For this report I calculated the formation energy, volume per atom and density of 8 crystals that contain tin, using rVV10 in the unnamed plane-wave code, and the results are gathered in the table below. It should be said that the mean atomic mass is taken from the formula and is not an output of the calculations.

\begin{tabular}{lrrrrr}
\hline
crystal & structure & mean atomic mass (u) & formation energy (eV/atom) & volume per atom (Å³) & density (g/cm³) \\
\hline
Cd3CuSn2O6 & P4mm & 61 & -0.94 & 15.99 & 6.4 \\
CuSnO2 & Cm & 54 & -0.93 & 15.43 & 5.8 \\
Sn3Se3S & P2\_1/m & 89 & -0.42 & 27.55 & 5.4 \\
WSnSe2S2 & Cm & 87 & -0.39 & 24.10 & 6.0 \\
PtSnSe2S2 & C2/m & 89 & -0.39 & 23.80 & 6.2 \\
Ge4Sn4TeSe7 & Pm & 90 & -0.33 & 27.66 & 5.4 \\
Ge3SnTe2Se2 & Pm & 94 & -0.21 & 28.46 & 5.5 \\
NbSnTe4 & P3m1 & 120 & -0.15 & 31.22 & 6.4 \\
\hline
\end{tabular}

The volume per atom and the density do not appear to be related in any obvious way here. Density is related to the other two quantities simply: it is the mean atomic mass over the volume per atom. Taking the mass in u and the volume in Å³, a factor of 1.6605 converts the ratio to g/cm³. For the 5 crystals that contain selenium, the average density comes to 5.7 g/cm³, against 6.2 g/cm³ for the remaining crystals.